In this exercise we look at 12 crystals of space group P2_1/m. Their formation energy, density and mean nearest-neighbour distance were calculated with r2SCAN, using the unnamed plane-wave code, and are listed in the table. Unlike the other columns, the mean atomic mass is not calculated but taken from the formula.

| crystal | formation energy (eV/atom) | mean atomic mass (u) | density (g/cm³) | mean nearest-neighbour distance (Å) |
|---|---|---|---|---|
| Sc2Si2O7 | −3.383 | 23 | 3.5 | 1.691 |
| Y2Si2O7 | −3.507 | 31 | 4.1 | 1.725 |
| MgGeO2 | −1.881 | 32 | 3.9 | 1.906 |
| SrSO3 | −2.367 | 34 | 3.9 | 1.752 |
| La2Si2O7 | −3.469 | 41 | 4.5 | 1.758 |
| TiSnO3 | −2.501 | 43 | 4.9 | 1.887 |
| WMoO6 | −2.170 | 47 | 5.6 | 1.805 |
| Ti2NiIrSi2 | −0.948 | 67 | 8.1 | 2.418 |
| AlAg | −0.023 | 67 | 6.7 | 2.683 |
| Pd4SiGe3 | −0.441 | 84 | 8.8 | 2.480 |
| SiGeSn2 | 0.074 | 85 | 5.0 | 2.506 |
| Ti2CuIr | −0.395 | 88 | 9.8 | 2.542 |

In most cases, a crystal with a higher formation energy also has a larger mean nearest-neighbour distance. The tendency does not hold for Sc2Si2O7 and Y2Si2O7: Sc2Si2O7 has the higher formation energy, −3.383 eV/atom against −3.507 eV/atom, but a smaller mean nearest-neighbour distance, 1.691 Å against 1.725 Å. For Sc2Si2O7 −3.383 eV/atom, Y2Si2O7 −3.507 eV/atom, La2Si2O7 −3.469 eV/atom, where a single element moves down its group, the formation energy shows no steady trend. Splitting the table, the 7 crystals that contain oxygen give a mean formation energy of −2.754 eV/atom and the remaining ones −0.347 eV/atom. Looking at the formation energy column, the highest value belongs to SiGeSn2 (0.074 eV/atom) and the lowest to Y2Si2O7 (−3.507 eV/atom).